Density of states near the Fermi level and substitution energy of point defects in crystals that contain molybdenum

For 19 point defects in crystals that contain molybdenum the calculated density of states near the Fermi level and substitution energy are given below. The calculations used PBE and were run in VASP 6.6.1.

| crystal | crystal structure | defect | DOS within 0.4 eV of the Fermi level (states/eV per atom) | substitution energy (eV) |
|---|---|---|---|---|
| Al4RuMo | Cmmm | In-doped, cell of 36 atoms | 0.822 | 1.319 |
| W3MoSi8 | Cmmm | Ga-doped, cell of 36 atoms | 0.162 | 0.573 |
| W2MoSi6 | Immm | As-doped, cell of 27 atoms | 0.171 | 1.228 |
| MoGe2 | I4/mmm | Bi-doped, cell of 27 atoms | 0.295 | 2.127 |
| AlMo3 | Pm-3n | Ge-doped, cell of 32 atoms | 0.468 | 0.288 |
| Mo | bcc | Re-doped, cell of 32 atoms | 0.691 | 0.096 |
| WMoSi4 | P4/mmm | Mn-doped, cell of 24 atoms | 0.166 | 0.401 |
| NbMo2CN2 | P3m1 | F-doped, cell of 24 atoms | 0.430 | 0.569 |
| TaMoSe4 | – | Cl-doped, sheet, cell of 36 atoms | 0.443 | −0.687 |
| WMoN2 | P6_3/mmc | Mn-doped, cell of 32 atoms | 0.417 | −0.455 |
| KAgMo2C2 | P-6m2 | Pt-doped, cell of 24 atoms | 0.664 | −0.750 |
| ZrMo2 | cubic Laves | W-doped, cell of 24 atoms | 0.679 | 1.618 |
| Ti4Mo4C5 | Cm | Hf-doped, cell of 26 atoms | 0.520 | 0.080 |
| TaW2Mo2N5 | P3m1 | C-doped, cell of 40 atoms | 0.463 | −0.404 |
| Mo4BP2C | P-3m1 | As-doped, cell of 32 atoms | 0.652 | 0.545 |
| TiMoN2 | P6_3/mmc | V-doped, cell of 32 atoms | 0.578 | −0.869 |
| MoP | WC type | Sb-doped, +2% biaxial strain in the (0001) plane, cell of 36 atoms | 0.447 | 2.580 |
| MoSiC2 | P-4m2 | P-doped, cell of 32 atoms | 0.616 | −0.725 |
| CrMo7N8 | Cm | F-doped, cell of 32 atoms | 0.425 | −0.096 |

In this table I see no clear relation between density of states near the Fermi level and substitution energy. Cl-doped TaMoSe4 and Sb-doped MoP have nearly the same density of states near the Fermi level (0.443 states/eV per atom and 0.447 states/eV per atom), but their substitution energies differ clearly, −0.687 eV against 2.580 eV. Of all entries, Sb-doped MoP shows the highest substitution energy (2.580 eV) and V-doped TiMoN2 the lowest (−0.869 eV). All defects are taken as neutral. Their energies refer to atoms exchanged with the pure elements.